Computed values of elastic constant C13, density of states near the Fermi level and volume per atom for crystals that contain zinc

Listed here are 7 crystals that contain zinc together with their elastic constant C13, density of states near the Fermi level and volume per atom, each value having been calculated at the LDA level in SIESTA 5.4.2.

| crystal | structure | C13 (GPa) | DOS within 0.2 eV of the Fermi level (states/eV per atom) | volume per atom (Å³) |
|---|---|---|---|---|
| ZnGeSe | P3m1 | 55.48 | 0.31 | 19.080 |
| Zn3Pd | P-6m2 | 109.75 | 0.30 | 13.364 |
| ZnSiN2 | P-6m2 | 11.29 | 0.26 | 11.089 |
| ZnPd | P4/mmm | 176.84 | 0.21 | 13.170 |
| Zn2BiBr | R3m | 23.46 | 0.17 | 28.982 |
| ZnCdSn2O4 | P4/mmm | 98.95 | 0.16 | 13.431 |
| Zn2SbBr | R3m | 22.97 | 0.15 | 27.364 |

The elastic constant C13 ranges from 11.29 GPa for ZnSiN2 to 176.84 GPa for ZnPd. Knowing the density of states near the Fermi level of a crystal in the table gives little indication of its elastic constant C13.